In this section we turn to 9 crystals that contain arsenic, whose mean nearest-neighbour distance, density and density of states near the Fermi level were calculated with r2SCAN using VASP 6.6.1 and are set out in the table below. The mean atomic mass is listed alongside the calculated values, although it follows simply from the composition given by the formula.

```
crystal             mean nearest-neighbour distance (Å)  density (g/cm³)  mean atomic mass (u)  DOS within 0.2 eV of the Fermi level (states/eV per atom)
NbAs (rock salt)                                   2.63              7.7                 83.91                                                        0.9
LaRhAs (I4_1md)                                    2.71              8.0                105.58                                                        0.5
GaSbAs2 (P-4m2)                                    2.56              5.1                 85.33                                                        0.4
ScB4As5 (R3m)                                      2.13              4.9                 46.28                                                        0.3
TiAlAs (Fdd2)                                      2.63              5.3                 49.92                                                        0.3
Ga3SbAs4 (P3m1)                                    2.49              5.1                 78.83                                                        0.3
ScSn3As4 (Pm-3m)                                   2.85              6.3                 87.60                                                        0.2
Ga2In2BiAs3 (P3m1)                                 2.59              6.0                100.35                                                        0.1
Al3Ga2AsN4 (Imm2)                                  1.98              4.6                 35.13                                                        0.1
```

Of the crystals listed, LaRhAs has the highest density, 8.0 g/cm³, and Al3Ga2AsN4 the lowest, at 4.6 g/cm³. The mean nearest-neighbour distance broadly follows the density, so that crystals whose density is higher tend to have a mean nearest-neighbour distance that is larger too. Compare NbAs and ScSn3As4. Although the density of NbAs is higher (7.7 g/cm³ against 6.3 g/cm³), its mean nearest-neighbour distance (2.63 Å) is smaller than the 2.85 Å of ScSn3As4.